VASP calculations with rev-vdW-DF2 gave the outward shift of the neighbours and maximum shift of a host atom of the 6 iodine vacancies set out in the table.

| crystal | crystal structure | defect | mean outward shift of neighbours (Å) | max. shift of a host atom (Å) |
|---|---|---|---|---|
| PbI2 | CdI2 type | I vacancy, −3% biaxial strain in the (0001) plane, cell of 26 atoms | -0.214 | 0.27 |
| Ge3I4Br2 | P-3m1 | I vacancy (site 1 of 2), cell of 35 atoms | -0.192 | 0.25 |
| GeIBr | P3m1 | I vacancy, cell of 26 atoms | -0.193 | 0.27 |
| NiI2 | R-3m | I vacancy, cell of 23 atoms | 0.208 | 0.21 |
| TaI2Cl2 | Immm | I vacancy (site 2 of 2), cell of 29 atoms | 0.088 | 0.16 |
| BiI | C2/m | I vacancy (site 2 of 2), cell of 23 atoms | -0.302 | 0.37 |

Of the crystals listed, the I vacancy in BiI has the largest maximum shift of a host atom, at 0.37 Å, whilst the I vacancy in TaI2Cl2 has the smallest, at 0.16 Å. Outward shift of the neighbours and maximum shift of a host atom broadly run against each other here: a larger outward shift of the neighbours usually comes with a smaller maximum shift of a host atom. The I vacancy in NiI2 goes against this: its outward shift of the neighbours is larger than that of the I vacancy in TaI2Cl2 (0.208 Å against 0.088 Å), yet its maximum shift of a host atom is larger (0.21 Å against 0.16 Å).